### Computed volume per atom, phonon-limited resistivity at 300 K and electron mean free path at 300 K for crystals that contain tantalum

Here we compare 18 crystals that contain tantalum by their volume per atom, phonon-limited resistivity at 300 K and electron mean free path at 300 K. Every value comes from an r2SCAN calculation in the unnamed plane-wave code.

\begin{tabular}{lrrrr}
\hline
crystal & structure & volume per atom (Å³) & resistivity from phonons at 300 K (μΩ cm) & electron mean free path at 300 K (nm) \\
\hline
TaB & Cmcm & 11.2 & 9 & 18 \\
TaWMoP3 & P-6 & 14.9 & 21 & 11 \\
TiTaC2 & P4/mmm & 10.7 & 15 & 6 \\
TaWMo & I4mm & 16.4 & 4 & 26 \\
Ta3B2 & P4/mbm & 12.6 & 9 & 17 \\
TiTa3C4 & Pmmm & 10.9 & 18 & 5 \\
Ta2P3 & P-6m2 & 16.9 & 105 & 2 \\
ZrHf2TaN4 & P3m1 & 11.4 & 40 & 5 \\
HfTaMo4 & Cmmm & 16.7 & 6 & 16 \\
TaAlC2 & R-3m & 10.4 & 28 & 8 \\
Ta2Si3Ge & Amm2 & 14.9 & 10 & 14 \\
HfTaV2Ge2 & P4mm & 15.7 & 25 & 8 \\
TaMo2 & P-3m1 & 16.3 & 5 & 18 \\
TaRh6Mo & P-6m2 & 14.2 & 15 & 9 \\
TaB2 & P6/mmm & 9.1 & 12 & 6 \\
TaMoSi & Fmmm & 15.2 & 62 & 2 \\
TaNiGe & P6\_3mc & 14.4 & 36 & 7 \\
Ta2C & P-31m & 13.8 & 31 & 6 \\
\hline
\end{tabular}

The highest phonon-limited resistivity at 300 K belongs to Ta2P3 (105 μΩ cm) and the lowest to TaWMo (4 μΩ cm). The table shows an opposing tendency: a higher phonon-limited resistivity at 300 K usually goes with a shorter electron mean free path at 300 K. The trend does not hold for TaNiGe and TiTa3C4. The phonon-limited resistivity at 300 K of TaNiGe (36 μΩ cm) exceeds that of TiTa3C4 (18 μΩ cm), while the electron mean free path at 300 K of TaNiGe (7 nm) is longer than the 5 nm of TiTa3C4.